Calculations with LDA in CP2K supplied the band gap, formation energy and density shown for the 14 crystals of space group Cm that contain phosphorus in this table. LDA usually gives volumes slightly smaller than measured, and so densities slightly too high.

```
crystal	band gap (eV)	formation energy (eV/atom)	density (g/cm³)
In7As2P3N2	0.000	-0.11	5.71
Ti2As3P2I3	0.000	-0.42	5.30
Cd2Si2P3I3	0.000	-0.20	5.28
Ga7As2P3N2	0.426	-0.34	5.14
AlGa3SbPN2	0.000	-0.29	5.09
AlGaIn2As3P	0.449	-0.30	5.01
In5BP6	0.562	-0.14	4.84
AlIn4AsP4	0.702	-0.29	4.68
AlGa4As3P2	1.169	-0.40	4.64
AlGa3InAsP4	1.341	-0.40	4.31
Ga5BP6	1.046	-0.36	4.18
Al3Ga2As2P3	1.330	-0.50	3.69
AlB5P2N4	0.165	-0.71	2.54
Al5BP6	1.115	-0.52	2.50
```

On the whole, the density follows the formation energy. Where the formation energy is higher, the density is usually higher too. Compare AlIn4AsP4 with Ti2As3P2I3. The former has the higher formation energy, -0.29 eV/atom against -0.42 eV/atom, but its density is lower, 4.68 g/cm³ against 5.30 g/cm³. In5BP6 is also an exception when set beside Ga7As2P3N2, because its formation energy of -0.14 eV/atom is higher than the -0.34 eV/atom of Ga7As2P3N2 while its density of 4.84 g/cm³ is lower than the 5.14 g/cm³ of Ga7As2P3N2. For Al5BP6 -0.52 eV/atom, Ga5BP6 -0.36 eV/atom, In5BP6 -0.14 eV/atom, the formation energy climbs at every step as the changing element moves further down its group. A mean formation energy of -0.25 eV/atom is found for the 5 crystals that contain indium, compared with -0.42 eV/atom for all other entries.